Computed values of volume per atom and density of states near the Fermi level: crystals that contain iridium

Listed below are 15 crystals that contain iridium with their volume per atom and density of states near the Fermi level, as obtained from PBEsol calculations in the unnamed code.

```
crystal            volume per atom (Å³)  DOS within 0.2 eV of the Fermi level (states/eV per atom)
Fe2IrSn (F-43m)                  14.116                                                      0.564
Ir9Mo (P-6m2)                    14.189                                                      1.058
Al3CoPtIr (P4mm)                 13.032                                                      0.358
CuAgIr (P3m1)                    14.028                                                      0.741
AlFeNiIr (Pmmm)                  12.408                                                      0.871
ThAlIr (P-62m)                   20.134                                                      0.586
IrRuSiGe (P4mm)                  13.385                                                      0.469
AlIr7 (Fm-3m)                    13.960                                                      0.769
V5Ir (Cmmm)                      12.991                                                      0.772
Ir2Si2Ge (I4/mmm)                15.808                                                      0.367
Cu6PtIr3 (P-6m2)                 12.859                                                      0.941
Al4Pt3Ir (R3)                    14.316                                                      0.452
CuPt4Ir (I422)                   14.988                                                      1.172
CuIrMo2 (P4mm)                   14.159                                                      1.192
Cu2AgIr (I-4m2)                  13.437                                                      0.706
```

No clear relation between volume per atom and density of states near the Fermi level is seen in this table. The 5 crystals that contain copper have a mean density of states near the Fermi level of 0.950 states/eV per atom, the remaining ones a mean of 0.627 states/eV per atom. Of all entries, CuIrMo2 has the highest density of states near the Fermi level, 1.192 states/eV per atom, and Al3CoPtIr the lowest density of states near the Fermi level, 0.358 states/eV per atom.